Calculated values of density and product of resistivity and mean free path across crystals of space group R-3m

For 12 crystals of space group R-3m, we calculated the density and product of resistivity and mean free path with PBEsol, using Quantum ESPRESSO, and the results are collected in the table below. The mean atomic mass is included for reference and is obtained from the formula alone, not from the calculations.

```
crystal,density (g/cm³),mean atomic mass (u),resistivity × mean free path (×10⁻¹⁶ Ω m²)
AgRu,11.689,104,5.352
Hf2CN,13.441,96,10.232
InCd2N,8.082,88,14.171
CuRh,10.958,83,4.942
BaSi2,4.037,64,24.909
Cu,9.359,64,6.778
TaSiC2,9.997,58,10.571
FeNi,8.832,57,6.655
ZrNbC2,7.335,52,10.832
AlInP2,4.673,51,11.675
VMoC2,7.497,43,6.016
Li3Ga2,3.626,32,15.138
```

The product of resistivity and mean free path ranges from 4.942 ×10⁻¹⁶ Ω m² for CuRh up to 24.909 ×10⁻¹⁶ Ω m² for BaSi2. In general, the density is lower where the product of resistivity and mean free path is larger, although the trend is not strict. An exception is TaSiC2: its product of resistivity and mean free path is larger than that of VMoC2 (10.571 ×10⁻¹⁶ Ω m² against 6.016 ×10⁻¹⁶ Ω m²), yet its density is higher (9.997 g/cm³ against 7.497 g/cm³).